Calculated maximum shift of a host atom, defect formation energy and outward shift of the neighbours for aluminium vacancies in crystals that contain carbon

We ran PBEsol calculations in VASP for 7 aluminium vacancies in crystals that contain carbon. The table gives the resulting maximum shift of a host atom, defect formation energy and outward shift of the neighbours for each of them.

```
crystal,crystal structure,defect,max. shift of a host atom (Å),defect formation energy (eV),mean outward shift of neighbours (Å)
Zr5Al2C3,R-3m,"Al vacancy, cell of 29 atoms",0.06,2.65,0.00
Ti4AlGeC2,P-6m2,"Al vacancy, cell of 31 atoms",0.02,3.09,0.00
Hf5NbAl2C4,P3m1,"Al vacancy (next to 6 Al, 3 Hf and 3 Nb), cell of 35 atoms",0.07,3.18,-0.01
Ta2AlC,P6_3/mmc,"Al vacancy, cell of 31 atoms",0.07,3.33,-0.01
MgAl2C2,P-3m1,"Al vacancy, cell of 29 atoms",0.23,4.86,0.13
ScAl3C3,P6_3/mmc,"Al vacancy (3-fold site), cell of 41 atoms",0.12,5.79,0.00
ZrHfAl4C5,R3m,"Al vacancy (site 1 of 4), cell of 32 atoms",0.14,5.87,0.13
```

The largest maximum shift of a host atom in the table belongs to the Al vacancy in MgAl2C2, with 0.23 Å, and the smallest to the Al vacancy in Ti4AlGeC2, with 0.02 Å. In most cases, the crystal with the larger maximum shift of a host atom also has the higher defect formation energy. The Al vacancy in Zr5Al2C3 and the Al vacancy in Ti4AlGeC2 go against this tendency. With a maximum shift of a host atom of 0.06 Å, the Al vacancy in Zr5Al2C3 is above the Al vacancy in Ti4AlGeC2 (0.02 Å), while the defect formation energy of the Al vacancy in Zr5Al2C3, 2.65 eV, is lower than that of the Al vacancy in Ti4AlGeC2, 3.09 eV.